**Young's modulus and band gap for a set of crystals of space group R3**

This table summarises the Young's modulus and band gap of 8 crystals of space group R3. The values are not measured but were calculated with PBEsol in VASP 6.6.1.

| crystal | Young's modulus (GPa) | band gap (eV) |
|---|---|---|
| AlGa3O6 | 275.35 | 3.295 |
| LuAl2InO6 | 251.20 | 2.859 |
| YScAlInO6 | 207.71 | 3.388 |
| Sc3BiO6 | 178.62 | 3.013 |
| AlGa3S6 | 98.34 | 1.092 |
| ScAlGa2S6 | 81.57 | 1.448 |
| AlGa3Se6 | 65.80 | 0.000 |
| Au6AsPS6 | 28.72 | 1.375 |

Within this set, the highest Young's modulus belongs to AlGa3O6 (275.35 GPa), while the lowest Young's modulus is found for Au6AsPS6 (28.72 GPa). The table shows a broad tendency for the Young's modulus to follow the band gap: where the band gap is larger, the Young's modulus is usually higher too. YScAlInO6 departs from this tendency. Its band gap is larger than that of AlGa3O6 (3.388 eV against 3.295 eV), yet its Young's modulus is lower (207.71 GPa against 275.35 GPa). The mean Young's modulus is 228.22 GPa among the 4 crystals that contain oxygen and 68.61 GPa among those that do not.

These calculations leave open whether each crystal can be prepared. Some of the structures considered are known only on paper.